Crystals of three elements, volumes per atom

The following 8 crystals of three elements are listed with their volumes per atom, as calculated in GPAW with r2SCAN. Mean atomic mass is fixed by the formula and is not a calculated quantity.

```
crystal          structure  volume per atom (Å³)  mean atomic mass (u)
CuAgPt2             P4/mmm                 15.02                140.39
CaZn2Cu3              Cmmm                 15.72                 60.25
LiAsO3                 R-3                  9.62                 25.97
Ti2CuS4             spinel                 17.79                 41.07
RuGeO4                Cmmm                  9.98                 39.62
SnPbO3    cubic perovskite                 13.47                 74.78
Na2GeS3             Cmc2_1                 25.02                 35.80
AlBAs2                P3m1                 18.24                 46.91
```

For these crystals, mean atomic mass and volume per atom are not related in any evident way.